### Calculated density of states near the Fermi level and work function of films that contain copper

This entry collects density of states near the Fermi level and work function for 8 films that contain copper. The values come from r2SCAN calculations carried out in GPAW 26.7.0. All structures used here had previously been relaxed with PBE.

| crystal | crystal structure | film | DOS within 0.2 eV of the Fermi level (states/eV per atom) | work function (eV) |
|---|---|---|---|---|
| CoCuSi2(010) | – | 12 Å, Cu at the surface | 0.47 | 3.97 |
| LiCuPb(11-20) | P6_3/mmc | 9.3 Å | 0.44 | 4.23 |
| Cu2Sb(100) | – | 8 Å, Cu at the surface | 0.37 | 4.75 |
| Cu6Pt(100) | C2/m | 8.6 Å | 0.34 | 4.58 |
| GaCu3(0001) | P6_3/mmc | 8.5 Å | 0.34 | 4.81 |
| Al4CuPt(100) | I422 | 9.2 Å | 0.33 | 4.27 |
| CuAuSb(100) | – | 8 Å, Au at the surface | 0.31 | 4.64 |
| CuAu2(0001) | P-3m1 | 20.1 Å | 0.27 | 4.83 |

- Crystals with a larger work function generally have a lower density of states near the Fermi level, though not without exception.
- Cu2Sb(100) does not follow this pattern: its work function is larger than that of Al4CuPt(100) (4.75 eV against 4.27 eV), yet its density of states near the Fermi level is higher (0.37 states/eV per atom against 0.33 states/eV per atom).
- The density of states near the Fermi level ranges from 0.27 states/eV per atom for CuAu2(0001) to 0.47 states/eV per atom for CoCuSi2(010).